Each row is one of 6 crystals that contain tellurium, with its net spin moment per atom, band gap and density as calculated with PBE in VASP.

```
crystal           net moment per atom (μB)  band gap (eV)  density (g/cm³)
CsCrP2Te7 (C2)                       0.273           0.26              4.3
MnCdTe2 (R3m)                        1.250           0.40              5.1
Fe4Te3Se (Fmm2)                      0.956           0.00              6.2
Mn2ZnTe3 (P-3m1)                     0.003           0.00              6.4
CrAgTe2 (R3m)                        0.752           0.00              6.5
Mn2CdTe3 (P-6m2)                     0.000           0.00              6.6
```

If we look down the density column, Mn2CdTe3 has the highest density, 6.6 g/cm³, while CsCrP2Te7 has the lowest density, 4.3 g/cm³. As a rough rule in this table, a larger band gap goes along with a lower density, with some exceptions. Not every pair fits. With 0.40 eV, MnCdTe2 has a larger band gap than CsCrP2Te7 (0.26 eV), and still its density of 5.1 g/cm³ is higher than that of CsCrP2Te7, 4.3 g/cm³.

Here the method is PBE, which usually gives slightly larger volumes than measured and therefore slightly low densities.